### Point defects in crystals that contain tungsten: calculated change in volume per atom, substitution energy and density of states near the Fermi level

Here we present change in volume per atom, substitution energy and density of states near the Fermi level for 7 point defects in crystals that contain tungsten, all calculated with r2SCAN in the unnamed code.

```
crystal  crystal structure                      defect  change in volume (%)  substitution energy (eV)  DOS within 0.4 eV of the Fermi level (states/eV per atom)
TaW                   P2/m   V-doped, cell of 32 atoms                  -0.8                     0.087                                                      0.745
WN                 WC type  Ti-doped, cell of 36 atoms                  -0.4                    -4.547                                                      0.481
W                      bcc  Cr-doped, cell of 32 atoms                  -0.8                     0.613                                                      0.425
TaW7N8                  Pm  Ti-doped, cell of 32 atoms                  -0.5                    -4.435                                                      0.419
HfW2           cubic Laves  Re-doped, cell of 24 atoms                  -0.5                    -0.645                                                      0.397
WSi2                I4/mmm  Au-doped, cell of 27 atoms                   2.1                     2.963                                                      0.285
WSiGe                   Cm  Ga-doped, cell of 36 atoms                   0.4                     0.228                                                      0.195
```

The change in volume per atom and the density of states near the Fermi level broadly move in opposite directions: where the change in volume per atom is larger, the density of states near the Fermi level is mostly lower. An exception appears for Ti-doped WN and Ti-doped TaW7N8, where Ti-doped WN has the larger change in volume per atom (-0.4 % against -0.5 %) but a higher density of states near the Fermi level (0.481 states/eV per atom against 0.419 states/eV per atom). At the two ends of the density of states near the Fermi level range sit V-doped TaW, with 0.745 states/eV per atom, and Ga-doped WSiGe, with 0.195 states/eV per atom. The defects are neutral, and their energies refer to atoms exchanged with the pure elements.